# Calculated elastic constant C11, elastic constant C12 and density for crystals that contain silver

For 11 crystals that contain silver, the elastic constant C11, elastic constant C12 and density below were calculated with LDA in GPAW 26.7.0.

```
crystal,structure,C11 (GPa),C12 (GPa),density (g/cm³)
Cd2AgAu,Heusler,126.75,125.3,12.59
AgAu2Sn,P-6m2,99.59,112.0,12.53
LiAgPtSn,F-43m,126.28,125.8,11.22
InAg3,Cu3Au type,140.15,113.2,10.68
Ag3Sn,Cu3Au type,143.75,102.5,10.49
ScGaAg2,Heusler,124.48,115.8,8.31
Ag2Se,antifluorite,82.03,85.6,8.16
Li2AgPb,F-43m,63.48,49.4,7.85
BaAgAs,P6_3/mmc,126.77,42.2,6.82
SrAgAs,P6_3/mmc,149.54,57.6,6.44
NbAg3S4,P-43m,76.58,14.1,4.56
```

Cd2AgAu has the highest density in the table (12.59 g/cm³), and NbAg3S4 has the lowest (4.56 g/cm³). Density and elastic constant C12 mostly rise together here. Compare AgAu2Sn and ScGaAg2: the density is 12.53 g/cm³ against 8.31 g/cm³, the elastic constant C12 112.0 GPa against 115.8 GPa, so AgAu2Sn combines a higher density with an elastic constant C12 that is lower.